# Point defects in crystals that contain germanium: calculated outward shift of the neighbours and maximum gap near the Fermi level

The outward shift of the neighbours and maximum gap near the Fermi level of 15 point defects in crystals that contain germanium were calculated with r2SCAN, using VASP 6.6.1, and are collected in the table.

\begin{tabular}{lrrrr}
\hline
crystal & crystal structure & defect & mean outward shift of neighbours (Å) & max. gap near the Fermi level (eV) \\
\hline
Ge3Sb2Te3Se3 & Cm & Sb vacancy (6-fold site), cell of 32 atoms & 0.057 & 0.37 \\
SiGe2 & Pmn2\_1 & Si-on-Ge antisite (next to 4 Ge), cell of 24 atoms & -0.039 & 0.82 \\
ZnGeN2 & R-3m & N vacancy, cell of 27 atoms & -0.060 & 1.02 \\
SiGeN2O & Cc & N vacancy (next to 2 Ge and 1 Si), cell of 29 atoms & -0.106 & 1.34 \\
Si4GeSnN8 & Pm & N vacancy (site 7 of 8), cell of 27 atoms & 0.016 & 1.36 \\
ZnGeP2 & I-42d & Zn vacancy, cell of 31 atoms & -0.125 & 1.40 \\
Ge3SnO8 & P2 & Ge vacancy (site 1 of 3), cell of 23 atoms & 0.083 & 1.50 \\
GeSn3O8 & R-3 & O vacancy (next to 1 Ge and 2 Sn), cell of 23 atoms & -0.052 & 1.51 \\
Hf2GeSnO8 & Pmmm & Hf vacancy (site 2 of 3), cell of 23 atoms & 0.135 & 2.14 \\
Zn4Si3GeN8 & P1 & Zn vacancy (site 1 of 4), cell of 31 atoms & 0.125 & 2.74 \\
Si3GeO8 & C2 & Si vacancy (site 2 of 2), cell of 23 atoms & -0.221 & 2.76 \\
SiGe2SnO8 & Cmmm & Sn-on-Ge antisite, cell of 24 atoms & 0.103 & 2.89 \\
Si2GeSnO8 & Immm & O vacancy (next to 2 Si), cell of 35 atoms & 0.158 & 2.90 \\
SiGeO4 & Pnc2 & Si vacancy, cell of 23 atoms & 0.105 & 3.26 \\
SiGe3O8 & C2 & O vacancy (site 3 of 4), cell of 23 atoms & -0.288 & 4.52 \\
\hline
\end{tabular}

The outward shift of the neighbours shows no systematic dependence on the maximum gap near the Fermi level among these crystals. The maximum gap near the Fermi level of the O vacancy in SiGe3O8, 4.52 eV, is the largest maximum gap near the Fermi level in the set. At the other end lies the Sb vacancy in Ge3Sb2Te3Se3, with 0.37 eV.